In the following table, 8 films that contain indium are compared by their ionisation energy, band gap and electron affinity. These values come from calculations with RPBE in SIESTA. A separate method, PBEsol, was used to relax the crystal structures before these calculations were made.

```json
[
  {"crystal": "InCu3O2(0001)", "crystal structure": "R-3m", "film": "13.0 Å", "ionisation energy (eV)": 4.1, "band gap (eV)": 0.30, "electron affinity (eV)": 3.776},
  {"crystal": "AlInSbP(11-20)", "crystal structure": "R3m", "film": "10.5 Å", "ionisation energy (eV)": 4.4, "band gap (eV)": 0.36, "electron affinity (eV)": 4.079},
  {"crystal": "AlGa3In2As6(10-10)", "crystal structure": "P31m", "film": "18.4 Å", "ionisation energy (eV)": 4.7, "band gap (eV)": 0.97, "electron affinity (eV)": 3.691},
  {"crystal": "YSc2InN4(100)", "crystal structure": "I4/mmm", "film": "9.3 Å", "ionisation energy (eV)": 3.3, "band gap (eV)": 0.99, "electron affinity (eV)": 2.281},
  {"crystal": "AlIn2Cu3O6(100)", "crystal structure": "C2/m", "film": "5.1 Å", "ionisation energy (eV)": 5.2, "band gap (eV)": 1.16, "electron affinity (eV)": 4.061},
  {"crystal": "AlIn3P4(11-20)", "crystal structure": "P3m1", "film": "6.1 Å", "ionisation energy (eV)": 5.3, "band gap (eV)": 1.29, "electron affinity (eV)": 4.020},
  {"crystal": "ScInN2(010)", "crystal structure": "Pna2_1", "film": "10.6 Å", "ionisation energy (eV)": 4.1, "band gap (eV)": 1.84, "electron affinity (eV)": 2.292},
  {"crystal": "AlInO3(010)", "crystal structure": "Cc", "film": "12.1 Å", "ionisation energy (eV)": 6.4, "band gap (eV)": 2.23, "electron affinity (eV)": 4.141}
]
```

AlInO3(010) has the largest electron affinity in the table (4.141 eV), while the smallest electron affinity belongs to YSc2InN4(100) (2.281 eV). When the crystals are compared, those with a larger electron affinity usually also show a higher ionisation energy, though there may be exceptions. An exception is AlInSbP(11-20): its electron affinity is larger than that of AlIn3P4(11-20) (4.079 eV against 4.020 eV), yet its ionisation energy is lower (4.4 eV against 5.3 eV).